The table lists volume per atom, band gap and maximum atomic spin moment for 8 crystals of space group C2/m, calculated with LDA in CP2K.

```json
[
  {"crystal": "MnI2", "volume per atom (Å³)": 30.891, "band gap (eV)": 1.2, "max. spin moment of an atom (μB)": 4.6},
  {"crystal": "CrPTe3", "volume per atom (Å³)": 25.904, "band gap (eV)": 0.0, "max. spin moment of an atom (μB)": 3.2},
  {"crystal": "CrNiB8", "volume per atom (Å³)": 7.291, "band gap (eV)": 0.0, "max. spin moment of an atom (μB)": 0.0},
  {"crystal": "CrPSe3", "volume per atom (Å³)": 20.666, "band gap (eV)": 0.0, "max. spin moment of an atom (μB)": 3.0},
  {"crystal": "NaNiO2", "volume per atom (Å³)": 9.279, "band gap (eV)": 0.0, "max. spin moment of an atom (μB)": 0.7},
  {"crystal": "MnCrB8", "volume per atom (Å³)": 7.062, "band gap (eV)": 0.0, "max. spin moment of an atom (μB)": 0.5},
  {"crystal": "MgVS2", "volume per atom (Å³)": 15.758, "band gap (eV)": 0.0, "max. spin moment of an atom (μB)": 2.7},
  {"crystal": "MnPTe3", "volume per atom (Å³)": 25.412, "band gap (eV)": 0.0, "max. spin moment of an atom (μB)": 3.0}
]
```

- The volume per atom ranges from 7.062 Å³ for MnCrB8 to 30.891 Å³ for MnI2.
- The volume per atom and the maximum atomic spin moment tend to increase together across the table.
- CrNiB8 and MnCrB8 go against this: CrNiB8 has the larger volume per atom (7.291 Å³ against 7.062 Å³), yet its maximum atomic spin moment is smaller, 0.0 μB against 0.5 μB.
- Averaged over the 3 crystals that contain phosphorus, the volume per atom is 23.994 Å³. The remaining entries average 14.056 Å³.